Table of formation energy, density and mean nearest-neighbour distance for crystals of space group R-3m that contain sulfur

In the table, 12 crystals of space group R-3m that contain sulfur are given with their formation energy, density and mean nearest-neighbour distance, which were obtained from LDA calculations in SIESTA.

```
crystal,formation energy (eV/atom),density (g/cm³),mean nearest-neighbour distance (Å)
Ge2SeS,-0.348,5.21,2.712
Sn2Se3S,-0.399,5.61,2.661
Ni3Pb2S2,-0.408,9.28,2.331
Pd3Pb2S2,-0.509,9.63,2.498
Sn2SeS,-0.543,5.80,2.901
Pb4Sb2Te2S5,-0.570,7.19,2.930
ZnPbS2,-0.603,6.99,2.638
PbSnS2,-0.626,6.62,2.887
Pb2SeS,-0.632,8.16,2.970
AlSiS,-0.654,2.31,2.327
NbInS4,-0.851,4.79,2.535
Y2Ni3S2,-0.994,6.28,2.339
```

Among the listed crystals, the formation energy is highest for Ge2SeS, at -0.348 eV/atom, and lowest for Y2Ni3S2, at -0.994 eV/atom. In this table, formation energy and density do not appear to be related in any clear way. The formation energy decreases at every step down the group in the series Ge2SeS -0.348 eV/atom, Sn2SeS -0.543 eV/atom, Pb2SeS -0.632 eV/atom. A mean formation energy of -0.481 eV/atom is found for the 4 crystals that contain selenium, compared with -0.652 eV/atom for the rest.